The table covers 7 point defects in crystals that contain carbon. For each one it lists the distance to the site's neighbours, change in volume per atom and maximum gap near the Fermi level, as calculated in VASP 6.6.1 with PBE.

```
crystal	crystal structure	defect	mean distance to neighbours (Å)	change in volume (%)	max. gap near the Fermi level (eV)
TiSiC2	P6_3mc	N-doped, cell of 32 atoms	1.9413	-0.546	0.883
Si7SnC8	Pm	6.25% N	1.9320	-0.575	1.450
TiSi3C4	P3m1	Sb-doped, cell of 32 atoms	2.0916	2.901	1.480
AlAuC2N4	C2/m	16.7% B	1.3422	-1.459	2.312
ZnCO3	R-3c	Sb-doped, cell of 30 atoms	2.4699	8.149	2.386
C	diamond	B-doped, cell of 54 atoms	1.5892	0.582	3.883
SiC	Imm2	N-doped, +2.25% biaxial strain in the (110) plane, cell of 32 atoms	1.9595	-0.469	0.964
```

- You will see that change in volume per atom and distance to the site's neighbours tend to rise together: where the change in volume per atom is larger, the distance to the site's neighbours is mostly larger as well.
- B-doped C and N-doped TiSiC2 run against this: B-doped C has the larger change in volume per atom (0.582 % against −0.546 %), yet its distance to the site's neighbours is smaller (1.5892 Å against 1.9413 Å).
- The largest distance to the site's neighbours in the table belongs to Sb-doped ZnCO3, at 2.4699 Å, and the smallest to AlAuC2N4 with 16.7% B, at 1.3422 Å.